The following table gives calculated values of the distance to the site's neighbours and change in volume per atom for 9 point defects in crystals that contain nitrogen. All calculations were carried out with MACE-MPA-0 in MACE.

```
crystal    crystal structure                                              defect  mean distance to neighbours (Å)  change in volume (%)
Y2Sc3N5               I4/mmm                                               10% O                           2.3282                  -0.7
Si3Ge3N8                  Cc                          Al-doped, cell of 28 atoms                           1.8507                  -0.2
HfNbCN                   R3m                          Zr-doped, cell of 28 atoms                           2.2913                   0.4
GaAlN2                  P3m1                          Fe-doped, cell of 32 atoms                           1.9922                   0.4
Al5InN6                 P31m                          Zn-doped, cell of 36 atoms                           2.0673                   0.5
ZrNbCN                   R3m                                               25% B                           2.2873                   0.8
InBSbN                  P3m1  11.1% Si, −1.2% biaxial strain in the (0001) plane                           1.9651                   1.2
ScAlGa4N6                 Cm                           P-doped, cell of 36 atoms                           2.2903                   3.6
AlBN2                     Cm                                            12.5% Cd                           2.1970                   3.9
```

No clear relation between the distance to the site's neighbours and the change in volume per atom appeared in this table. The distance to the site's neighbours ranged from 1.8507 Å for Al-doped Si3Ge3N8 to 2.3282 Å for Y2Sc3N5 with 10% O. The crystals Zr-doped HfNbCN and P-doped ScAlGa4N6 had nearly the same distance to the site's neighbours, 2.2913 Å and 2.2903 Å, but clearly different values of the change in volume per atom: 0.4 % and 3.6 %.